## Crystals that contain nitrogen: minimum direct gaps

For 15 crystals that contain nitrogen, the minimum direct gaps were calculated with r2SCAN using VASP, and the results are given below. The crystal structures were relaxed beforehand with PBEsol. No calculation is needed for the mean atomic mass, which follows from the formula.

<table>
<tr><th>crystal</th><th>structure</th><th>minimum direct gap (eV)</th><th>mean atomic mass (u)</th></tr>
<tr><td>Al7InN8</td><td>Cm</td><td>3.761</td><td>26.0</td></tr>
<tr><td>GaAlN2</td><td>Pmc2_1</td><td>3.559</td><td>31.2</td></tr>
<tr><td>LaTiNO2</td><td>I2_12_12_1</td><td>1.678</td><td>46.6</td></tr>
<tr><td>AlBAsN</td><td>R3m</td><td>1.007</td><td>31.7</td></tr>
<tr><td>Hf3N4</td><td>I-43d</td><td>2.311</td><td>84.5</td></tr>
<tr><td>Y3Si6N11</td><td>P4bm</td><td>3.558</td><td>29.5</td></tr>
<tr><td>MgSnN2</td><td>Pna2_1</td><td>1.583</td><td>42.8</td></tr>
<tr><td>AlIn5N6</td><td>P31m</td><td>0.643</td><td>57.1</td></tr>
<tr><td>Ge2SiN4</td><td>Imma</td><td>2.862</td><td>32.8</td></tr>
<tr><td>Sc4Ga3N7</td><td>Cm</td><td>1.964</td><td>34.8</td></tr>
<tr><td>YAl3N4</td><td>Cm</td><td>3.612</td><td>28.2</td></tr>
<tr><td>YSc2N3</td><td>P-3m1</td><td>1.075</td><td>36.8</td></tr>
<tr><td>YScAlN3</td><td>P3m1</td><td>1.927</td><td>33.8</td></tr>
<tr><td>AlGaIn2N4</td><td>R3m</td><td>0.683</td><td>47.8</td></tr>
<tr><td>Sc2InN3</td><td>P3m1</td><td>2.101</td><td>41.1</td></tr>
</table>

Of all entries, Al7InN8 has the largest minimum direct gap (3.761 eV) and AlIn5N6 the smallest (0.643 eV). Across the table, the minimum direct gap tends to be smaller in crystals whose mean atomic mass is higher. Compare Hf3N4 and AlBAsN: the mean atomic mass is 84.5 u for Hf3N4 and 31.7 u for AlBAsN, while the minimum direct gap is 2.311 eV and 1.007 eV. So the crystal with the higher mean atomic mass here has the larger minimum direct gap. Although their mean atomic masses are close (31.2 u for GaAlN2, 31.7 u for AlBAsN), the minimum direct gap of GaAlN2 is 3.559 eV and that of AlBAsN is 1.007 eV.

The calculations do not settle which of these crystals can actually be made. Some of them exist only on paper.